Values of mean nearest-neighbour distance, bulk modulus and formation energy obtained for crystals that contain aluminium

The following table contains the mean nearest-neighbour distance, bulk modulus and formation energy of 13 crystals that contain aluminium. These values were obtained by calculation with MACE-MPA-0, run in MACE 0.3.16. The column of mean atomic mass followed from the formula alone and was not part of the calculated results.

```
crystal      structure  mean nearest-neighbour distance (Å)  mean atomic mass (u)  bulk modulus (GPa)  formation energy (eV/atom)
Al2Ga2CoAu        R-3m                                2.425                    75                  92                       -0.31
Ti4AlN5           C2/m                                2.059                    29                 248                       -1.62
Sc5MnAl2C2      I4/mmm                                2.345                    36                  95                       -0.50
Nb6AlPt           Pm-3                                2.663                    97                 175                       -0.33
Al4Bi2SbAs       P-4m2                                2.651                    90                  51                       -0.08
ScNbAlGaSb2         Cm                                2.793                    80                  88                       -0.29
AlAgAs2P2           C2                                2.402                    58                  40                       -0.03
V4AlGaB4          Cmmm                                2.051                    34                 238                       -0.62
ScAlO3              R3                                1.947                    24                 192                       -3.35
Ti8Al2C3N3       P-3m1                                2.196                    32                 189                       -1.17
TiTaAl9W          Fmm2                                2.644                    55                 154                       -0.31
Ta4Al11Ru         C222                                2.674                    70                 173                       -0.34
Al2CoCu           Cmme                                2.495                    44                 153                       -0.39
```

No crystal in the table exceeded Ti4AlN5 in bulk modulus (248 GPa), and none fell below AlAgAs2P2 (40 GPa). The table showed a tendency for the formation energy to be lower in crystals where the bulk modulus was higher. One exception was Nb6AlPt, whose bulk modulus of 175 GPa was higher than the 95 GPa of Sc5MnAl2C2, while its formation energy, -0.33 eV/atom, was higher than that of Sc5MnAl2C2, -0.50 eV/atom.